Sheets that contain tellurium compared by interlayer binding energy, mean nearest-neighbour distance and layer spacing

Here we collect the interlayer binding energy, mean nearest-neighbour distance and layer spacing of 8 sheets that contain tellurium. Every value was calculated with PET-OMat-S+D3(BJ), using UPET 0.3.1.

```
crystal,form,binding energy of the two layers (J/m²),mean nearest-neighbour distance (Å),layer spacing (Å)
MoTeS,"turned 180°, Te over Mo",0.61,2.5154,6.42
WTeSe,"turned 180°, Te over W",0.57,2.6065,6.66
Sb2Te2Se,"turned 180°, Se over Sb",0.39,2.9498,9.91
ZnSnTe2,"parallel, Te over Zn",0.37,2.7117,8.18
InTe,"turned 180°, Te over a hollow",0.31,2.8233,8.58
GaTe,"parallel, Te over a hollow",0.30,2.5644,8.21
Al2TeSe,"turned 180°, Se over a hollow",0.28,2.5532,8.24
MnBi2Te4,"turned 180°, Te over Te",0.22,2.9733,14.55
```

No crystal here goes above the mean nearest-neighbour distance of MnBi2Te4, which is 2.9733 Å, or below that of MoTeS, which is 2.5154 Å. As a rule of thumb, the layer spacing tends to be larger where the mean nearest-neighbour distance is larger. There are exceptions. Not every crystal fits, though. WTeSe has a larger mean nearest-neighbour distance than Al2TeSe (2.6065 Å against 2.5532 Å), yet a smaller layer spacing (6.66 Å against 8.24 Å).